## Crystals of space group I-4m2 that contain oxygen: band gap and mean nearest-neighbour distance

Calculated here with r2SCAN+rVV10 in VASP: band gap and mean nearest-neighbour distance of 10 crystals of space group I-4m2 that contain oxygen, one row per crystal.

| crystal | band gap (eV) | mean nearest-neighbour distance (Å) |
|---|---|---|
| ZrNbGe2O8 | 0.000 | 1.8222 |
| Sn2CO2 | 0.572 | 2.0344 |
| Ti2CO2 | 1.157 | 1.8825 |
| YTaO4 | 3.023 | 2.0126 |
| Ge2CO2 | 1.869 | 1.8430 |
| ZrHfGe2O8 | 4.837 | 1.8171 |
| ZrHfO4 | 4.613 | 2.0591 |
| NbVO4 | 0.000 | 1.9867 |
| Si2CO2 | 3.185 | 1.7085 |
| ZrSiO4 | 3.776 | 1.8254 |

No clear relation between mean nearest-neighbour distance and band gap shows up in this table. Among the 4 crystals that contain zirconium, the mean band gap comes to 3.306 eV, while the others have a mean of 1.634 eV. For Si2CO2 3.185 eV, Ge2CO2 1.869 eV, Sn2CO2 0.572 eV, where only one element changes down a group, the band gap falls steadily. With almost equal mean nearest-neighbour distance, 1.8222 Å for ZrNbGe2O8 and 1.8254 Å for ZrSiO4, the two still end up far apart in band gap, at 0.000 eV and 3.776 eV.